Volume per atom and density of crystals that contain tungsten

For 12 crystals that contain tungsten, we calculated the volume per atom and density using rev-vdW-DF2 as implemented in CP2K, and the results are collected here.

```
crystal           volume per atom (Å³)  density (g/cm³)
Ta2W2Mo (Fmm2)                   16.56           16.555
Ta5WN6 (Pmm2)                    10.63           15.264
CuW (P4/mmm)                     13.94           14.737
WAs (wurtzite)                   17.44           12.320
WTeS (P-6m2)                     21.85            8.704
TaWSe2S2 (P3m1)                  20.16            8.057
WMoSe4 (P-6m2)                   20.93            7.877
ReW2S6 (Cm)                      17.68            7.788
ReW2MoS8 (P-6m2)                 17.80            7.046
ZrWSe2S2 (P3m1)                  21.53            6.390
Nb2ReWS8 (Pmm2)                  18.54            6.065
WSe3 (P4/ncc)                    29.54            5.913
```

The density is highest for Ta2W2Mo (16.555 g/cm³) and lowest for WSe3 (5.913 g/cm³). Crystals with a higher density tend to have a smaller volume per atom. WTeS and ReW2MoS8 go against this trend: WTeS has the higher density of the two (8.704 g/cm³ against 7.046 g/cm³), yet its volume per atom is larger (21.85 Å³ against 17.80 Å³). The higher density of WTeS compared with ReW2MoS8 follows from its mean atomic mass of 114.50 u against 75.53 u, which outweighs its larger volume per atom. The 6 crystals that contain sulfur have a mean density of 7.342 g/cm³, compared with 12.111 g/cm³ for the rest.